**Calculated band gaps for crystals of space group R3m**

We calculated band gaps for 10 crystals of space group R3m with HSE06 in VASP 6.6.1, and the results are collected in the table below. We did not relax the structures in this step. That had already been done with r2SCAN. The mean atomic mass column is worked out from the formula and is not an output of the calculations.

\begin{tabular}{lrr}
\hline
crystal & mean atomic mass (u) & band gap (eV) \\
\hline
BiSb7 & 133 & 0.0 \\
HfTiCN & 63 & 0.0 \\
In5SbP2N2 & 79 & 0.0 \\
Si9Sn & 37 & 0.4 \\
AlGa3TlN5 & 51 & 0.8 \\
SrAsH & 55 & 1.3 \\
CaAlSbS & 55 & 2.1 \\
Zn3BeSeS3 & 48 & 3.5 \\
MgGa2O4 & 33 & 4.4 \\
ScAlMgO4 & 23 & 6.1 \\
\hline
\end{tabular}

In most cases a higher mean atomic mass goes along with a smaller band gap. CaAlSbS goes against this: its mean atomic mass is higher than that of Si9Sn (55 u against 37 u), yet its band gap is larger (2.1 eV against 0.4 eV). Crystals that contain nitrogen (3 of them) average 0.3 eV in band gap, compared with 2.5 eV for the remainder.